### Worked example: formation energy, lattice parameter a, maximum zone-centre phonon frequency without LO shift and density of crystals of space group P6/mmm that contain silicon

In the table that follows, each of 7 crystals of space group P6/mmm that contain silicon is listed with its formation energy, lattice parameter a, maximum zone-centre phonon frequency without LO shift and density, as calculated in the unnamed plane-wave code with PBEsol.

```json
[
  {"crystal": "SrSi2", "formation energy (eV/atom)": -0.38, "a (Å)": 4.0978, "max. phonon at Γ, no LO shift (cm⁻¹)": 417, "density (g/cm³)": 3.61},
  {"crystal": "LaPd2Si3", "formation energy (eV/atom)": -0.72, "a (Å)": 5.3410, "max. phonon at Γ, no LO shift (cm⁻¹)": 357, "density (g/cm³)": 7.14},
  {"crystal": "ThRu3Si2", "formation energy (eV/atom)": -0.75, "a (Å)": 5.5707, "max. phonon at Γ, no LO shift (cm⁻¹)": 439, "density (g/cm³)": 10.17},
  {"crystal": "ZrCo6Si6", "formation energy (eV/atom)": -0.69, "a (Å)": 4.8492, "max. phonon at Γ, no LO shift (cm⁻¹)": 513, "density (g/cm³)": 6.69},
  {"crystal": "LaRh3Si2", "formation energy (eV/atom)": -1.06, "a (Å)": 5.5687, "max. phonon at Γ, no LO shift (cm⁻¹)": 404, "density (g/cm³)": 8.56},
  {"crystal": "BaSi2", "formation energy (eV/atom)": -0.42, "a (Å)": 4.0911, "max. phonon at Γ, no LO shift (cm⁻¹)": 438, "density (g/cm³)": 4.44},
  {"crystal": "LaIr3Si2", "formation energy (eV/atom)": -0.95, "a (Å)": 5.5921, "max. phonon at Γ, no LO shift (cm⁻¹)": 437, "density (g/cm³)": 12.91}
]
```

Of all the crystals in the table, LaIr3Si2 has the largest lattice parameter a, 5.5921 Å, and BaSi2 the smallest, 4.0911 Å. As a rule, though not without exceptions, a larger lattice parameter a goes together with a higher density in this table. A case that runs against it is SrSi2, whose lattice parameter a of 4.0978 Å exceeds the 4.0911 Å of BaSi2, while its density of 3.61 g/cm³ is lower than the value for BaSi2, 4.44 g/cm³. Although the lattice parameter a of LaRh3Si2 (5.5687 Å) is close to that of LaIr3Si2 (5.5921 Å), the two crystals differ clearly in density, with 8.56 g/cm³ and 12.91 g/cm³.